Using optB88-vdW as implemented in CP2K, we computed the mean nearest-neighbour distance, density and density of states near the Fermi level of 11 crystals that contain hafnium. The table below summarizes these values.

| crystal | structure | mean nearest-neighbour distance (Å) | density (g/cm³) | DOS within 0.2 eV of the Fermi level (states/eV per atom) |
|---|---|---|---|---|
| Hf2Si3C5 | R3m | 1.859 | 6.559 | 0.260 |
| HfTi4N5 | Immm | 2.133 | 7.256 | 0.427 |
| HfTi3CN3 | R3m | 2.158 | 7.605 | 0.360 |
| Hf2Nb2C3 | I4/mmm | 2.217 | 10.297 | 0.644 |
| Hf2CN | Pmmn | 2.272 | 13.182 | 0.190 |
| ZrHfC2 | R-3m | 2.334 | 9.495 | 0.145 |
| Hf2SiC | R-3m | 2.415 | 10.537 | 0.365 |
| Hf2InC | P6_3/mmc | 2.485 | 11.392 | 0.242 |
| HfTiWSi6 | P2 | 2.569 | 7.222 | 0.253 |
| HfSi | Cmmm | 2.707 | 9.557 | 0.448 |
| HfAl3 | I4/mmm | 2.829 | 6.254 | 0.283 |

Among these crystals, HfAl3 has the largest mean nearest-neighbour distance at 2.829 Å, while Hf2Si3C5 has the smallest at 1.859 Å. Sorting the crystals by density of states near the Fermi level brings no visible order to their mean nearest-neighbour distance.